The table lists the density of states near the Fermi level and lattice parameter a of 7 crystals of space group R3m that contain arsenic, calculated with PW91 in SIESTA. The column of mean atomic mass follows from composition alone.

| crystal | DOS within 0.2 eV of the Fermi level (states/eV per atom) | mean atomic mass (u) | a (Å) |
|---|---|---|---|
| Hg2AsCl | 0.13 | 127.89 | 4.48 |
| HgPtAs2 | 0.54 | 136.38 | 4.23 |
| InBAs2 | 0.08 | 68.87 | 3.90 |
| CdPtAs2 | 0.56 | 114.33 | 4.22 |
| Hg2AsI | 0.04 | 150.75 | 4.53 |
| ZnPtAs2 | 0.56 | 102.58 | 4.13 |
| Hg2AsBr | 0.11 | 139.00 | 4.49 |

In most cases, a larger lattice parameter a goes with a higher mean atomic mass. Hg2AsCl and HgPtAs2 run against this tendency: Hg2AsCl has the larger lattice parameter a (4.48 Å against 4.23 Å), yet its mean atomic mass is lower (127.89 u against 136.38 u).

Averaged over the 4 crystals that contain mercury, the lattice parameter a is 4.43 Å, against 4.08 Å for the rest. Moving down the group in the series Hg2AsCl 4.48 Å, Hg2AsBr 4.49 Å, Hg2AsI 4.53 Å, the lattice parameter a grows at each step. Hg2AsI shows the largest lattice parameter a, 4.53 Å, while InBAs2 shows the smallest lattice parameter a, 3.90 Å.